### Calculated mean nearest-neighbour distance, electron affinity and ionisation energy of single layers

This table contains 15 single layers. For each, the mean nearest-neighbour distance, electron affinity and ionisation energy were calculated with r2SCAN+D3(BJ) in VASP 6.6.1.

```
crystal       mean nearest-neighbour distance (Å)  electron affinity (eV)  ionisation energy (eV)
Sn3S2O4                                     2.192                     4.4                     7.8
ZrSnS4                                      2.556                     6.2                     6.9
HfSnSe2S2                                   2.599                     6.2                     6.5
GaIn5Se4S2                                  2.551                     4.3                     6.3
Bi2TeSe2                                    2.939                     4.7                     6.2
MoS2                                        2.402                     4.3                     6.1
WMoS4                                       2.402                     4.2                     6.0
HfTiSe2S2                                   2.496                     5.5                     5.9
Cu2WS4                                      2.253                     4.1                     5.9
MoSeS                                       2.441                     4.1                     5.8
Bi2Sb4Te3Se6                                2.862                     4.6                     5.6
MoSe2                                       2.535                     4.0                     5.5
BiSbTe3                                     3.014                     4.2                     5.3
MoTeSe                                      2.599                     3.8                     5.2
Bi2S2O                                      2.491                     3.9                     5.1
```

The ionisation energy is highest for Sn3S2O4, at 7.8 eV, and lowest for Bi2S2O, at 5.1 eV. Ordering the crystals by electron affinity shows that the ionisation energy is generally higher where the electron affinity is larger. Compared with GaIn5Se4S2, HfTiSe2S2 has a larger electron affinity (5.5 eV against 4.3 eV) but an ionisation energy that is lower (5.9 eV against 6.3 eV). This pair runs against the tendency. A further exception concerns Bi2Sb4Te3Se6 and WMoS4: Bi2Sb4Te3Se6 has the larger electron affinity (4.6 eV against 4.2 eV), yet its ionisation energy is lower (5.6 eV against 6.0 eV). The 3 crystals that contain tin have a mean ionisation energy of 7.1 eV, the others a mean of 5.7 eV.